For 9 crystals of space group P-4m2 that contain sulfur, the minimum direct gaps were calculated with PBE in FLEUR MaX-R8.1 and are given in the table. Unlike the other columns, the mean atomic mass is not calculated but taken from the formula.

| crystal | mean atomic mass (u) | minimum direct gap (eV) |
|---|---|---|
| Mg2SeS | 39.9 | 2.75 |
| Mg2TeS | 52.1 | 1.76 |
| Zn2SeS | 60.4 | 1.48 |
| CdZnS2 | 60.5 | 1.36 |
| ZrHfS4 | 66.3 | 0.91 |
| Zn2TeS | 72.6 | 0.92 |
| Cd2SeS | 84.0 | 0.70 |
| Cd2TeS | 96.1 | 0.48 |
| Pb2SeS | 131.4 | 0.99 |

Crystals with a higher mean atomic mass tend to have a smaller minimum direct gap. The tendency does not hold for Pb2SeS and ZrHfS4. Although Pb2SeS has a higher mean atomic mass, 131.4 u against 66.3 u, its minimum direct gap of 0.99 eV is larger than the 0.91 eV of ZrHfS4. For the 3 crystals that contain cadmium, the mean minimum direct gap is 0.85 eV, against 1.47 eV for the rest.